## Results for crystals of four elements: shear modulus, minimum optical phonon frequency and elastic constant C12

The table below lists the shear modulus, minimum optical phonon frequency and elastic constant C12 of 17 crystals of four elements, calculated with r2SCAN in the unnamed code.

\begin{tabular}{lrrr}
\hline
crystal & shear modulus (GPa) & min. optical phonon at Γ (cm⁻¹) & C12 (GPa) \\
\hline
TaVRuW (F-43m) & 110 & 165.46 & 163 \\
ZrTi2NbN4 (P4mm) & 167 & 147.31 & 232 \\
HfSi2SnO8 (I-4m2) & 106 & 145.33 & 65 \\
Ti2TaNbC4 (P4/mmm) & 223 & 135.71 & 178 \\
TaAlNiIr (P4mm) & 114 & 126.77 & 160 \\
ScAlIn2N4 (P-42m) & 62 & 122.23 & 133 \\
Al5CuWMo (P4/mmm) & 115 & 100.25 & 145 \\
ZrTaNb2N4 (P-6m2) & 196 & 98.59 & 203 \\
HfTi2NbN4 (P-6m2) & 160 & 92.69 & 164 \\
Li2CdSiS4 (I-4) & 19 & 89.53 & 29 \\
Ca4BiAsO (I4mm) & 37 & 76.29 & 28 \\
AlGa3In2N6 (P3m1) & 85 & 57.49 & 114 \\
Y2ScInN4 (I-4m2) & 109 & 55.10 & 96 \\
Sc2InCuO4 (P-6m2) & 59 & 47.94 & 68 \\
LiCuIBr (P3m1) & 9 & 39.92 & 25 \\
Li2TaNbO6 (R-3) & 107 & -114.62 & 52 \\
CaSn2PbO6 (P4/mmm) & 93 & -121.79 & 98 \\
\hline
\end{tabular}

The elastic constant C12 ranges from 25 GPa for LiCuIBr to 232 GPa for ZrTi2NbN4. Crystals with a higher elastic constant C12 tend to have a higher shear modulus as well, although the trend is not strict. An exception is ScAlIn2N4: its elastic constant C12 (133 GPa) is higher than that of Li2TaNbO6 (52 GPa), yet its shear modulus (62 GPa) is lower than that of Li2TaNbO6 (107 GPa). Likewise, TaVRuW has a higher elastic constant C12 than Al5CuWMo (163 GPa compared with 145 GPa), while the shear modulus of TaVRuW, 110 GPa, is lower than the 115 GPa found for Al5CuWMo. The 3 crystals that contain lithium have a mean elastic constant C12 of 35 GPa, against 132 GPa for the others.

For clarity, a negative value in the frequency column should be read as an imaginary frequency, which means the structure is not stable as given. These results say nothing about whether all the crystals can be made, and a number of them are purely hypothetical.